# Calculated minimum direct gaps for crystals that contain gallium

We calculated the minimum direct gaps of 13 crystals that contain gallium with PW91, using GPAW 26.7.0, and collected the results in the table below. Prior to these calculations, the structures were relaxed with PBE. Unlike the other columns, the mean atomic mass was derived from the formula rather than calculated.

| crystal | minimum direct gap (eV) | mean atomic mass (u) |
|---|---|---|
| GaAlSb2 (R3m) | 0.1 | 85.06 |
| Ga2S3 (R-3c) | 0.4 | 47.13 |
| AlGa5In2N8 (P3m1) | 0.6 | 44.83 |
| Ga2AsP (P-4m2) | 0.8 | 61.34 |
| Ga4AsP3 (P3m1) | 0.9 | 55.84 |
| GaAgO2 (P6_3/mmc) | 1.7 | 52.40 |
| Al3Ga2InN6 (Cm) | 2.0 | 34.94 |
| YAlGa2N4 (Cm) | 2.0 | 38.92 |
| Ga2O3 (R-3c) | 2.6 | 37.49 |
| AlGaBN3 (P3m1) | 3.3 | 24.92 |
| Ga2PbO4 (Ama2) | 3.6 | 58.66 |
| Sc3GaO6 (R3) | 4.3 | 30.06 |
| Li2AlGaO4 (C2/m) | 4.7 | 21.82 |

Of the crystals listed, Li2AlGaO4 had the largest minimum direct gap (4.7 eV) and GaAlSb2 the smallest (0.1 eV). In general, a larger minimum direct gap went together with a lower mean atomic mass, although not in every case. The tendency did not hold for Ga2PbO4 compared with AlGa5In2N8: with a larger minimum direct gap (3.6 eV against 0.6 eV), Ga2PbO4 had a higher mean atomic mass, 58.66 u against 44.83 u.